**Overview of volume per atom and elastic constant C44 in crystals that contain niobium**

This table collects 9 crystals that contain niobium. Their volume per atom and elastic constant C44 were calculated with UPET at the PET-OMat-S level.

```
crystal       structure  volume per atom (Å³)  C44 (GPa)
Ti2NbN3           P-3m1                10.078        168
TiTaNbN3           P3m1                10.499        159
ZrNb4C2N3         P-6m2                11.688         86
Ta2Nb3C5          P-6m2                11.697         53
Ti3NbC4           P-43m                13.564         66
Ti2NbAlRu4         R-3m                14.764        119
Nb3Si             Pm-3n                16.848         67
Nb6ZnNi            Pm-3                17.020         45
TaNb2       cubic Laves                18.899         42
```

If you sort by volume per atom, TaNb2 comes out on top with 18.899 Å³, while Ti2NbN3 sits at the bottom with 10.078 Å³. On the whole, elastic constant C44 and volume per atom move in opposite directions here: a higher elastic constant C44 usually comes with a smaller volume per atom. The trend does not hold for Ti2NbAlRu4 and Ta2Nb3C5. Ti2NbAlRu4 has a higher elastic constant C44 than Ta2Nb3C5 (119 GPa and 53 GPa). Its volume per atom of 14.764 Å³ is still larger than the 11.697 Å³ of Ta2Nb3C5. The mean volume per atom is 10.755 Å³ for the 3 crystals that contain nitrogen and 15.465 Å³ for all the others.